Crystals of space group Pmmm: calculated densities of states near the Fermi level

For 12 crystals of space group Pmmm I computed densities of states near the Fermi level at the rev-vdW-DF2 level in VASP 6.6.1. The table gives the values. All structures used here had first been relaxed with PBEsol. The mean atomic mass is not a result of the calculations. It follows directly from the formula.

```
crystal    mean atomic mass (u)  DOS within 0.2 eV of the Fermi level (states/eV per atom)
CoNiPtW                   124.1                                                       1.32
MnCoNiPt                   91.9                                                       1.12
Fe2Ni3Pt3                 109.1                                                       0.93
Ti4AlGa3                   53.5                                                       0.76
Hf4AlGa3                  118.8                                                       0.70
NbCoAgRu                   90.2                                                       0.70
TiNbSiGe                   60.4                                                       0.55
Nb4AlGa3                   76.0                                                       0.53
TiTaSiGe                   82.4                                                       0.53
HfTiSiGe                   81.8                                                       0.52
Mn4AlGa3                   57.0                                                       0.49
TiCdH3F3                   27.5                                                       0.13
```

I find the highest density of states near the Fermi level for CoNiPtW (1.32 states/eV per atom) and the lowest for TiCdH3F3 (0.13 states/eV per atom). Crystals with a higher density of states near the Fermi level mostly have a higher mean atomic mass as well.

Ti4AlGa3 and TiTaSiGe are an exception. Ti4AlGa3 has the higher density of states near the Fermi level (0.76 states/eV per atom against 0.53 states/eV per atom). Yet its mean atomic mass is lower, at 53.5 u against 82.4 u. Averaged over the 3 crystals that contain platinum, the density of states near the Fermi level is 1.12 states/eV per atom, against 0.55 states/eV per atom for the remaining ones.